Crystals that contain platinum and their elastic constant C44 and transverse speed of sound

Calculations with CHGNet 0.3.0 in the chgnet package gave the elastic constant C44 and transverse speed of sound of 7 crystals that contain platinum. The table shows the results.

\begin{tabular}{lrrr}
\hline
crystal & structure & C44 (GPa) & transverse speed of sound (km/s) \\
\hline
PtRu2 & CdI2 type & 60.06 & 2.11 \\
Be5Pt & F-43m & 51.81 & 2.50 \\
ZnPt3 & Cu3Au type & 35.20 & 1.27 \\
MnPt3 & Cu3Au type & 31.31 & 1.12 \\
InPt3 & Cu3Au type & 30.07 & 1.06 \\
Pt3Sn & Cu3Au type & 13.51 & 0.88 \\
PtTeS & F-43m & 9.96 & 1.14 \\
\hline
\end{tabular}

- The transverse speed of sound is highest for Be5Pt, at 2.50 km/s. It is lowest for Pt3Sn, at 0.88 km/s.
- There is a trend between the elastic constant C44 and the transverse speed of sound. Crystals with a higher elastic constant C44 mostly show a higher transverse speed of sound.
- An exception is InPt3. Its elastic constant C44 of 30.07 GPa is higher than the 9.96 GPa of PtTeS. Its transverse speed of sound of 1.06 km/s is lower than the 1.14 km/s of PtTeS.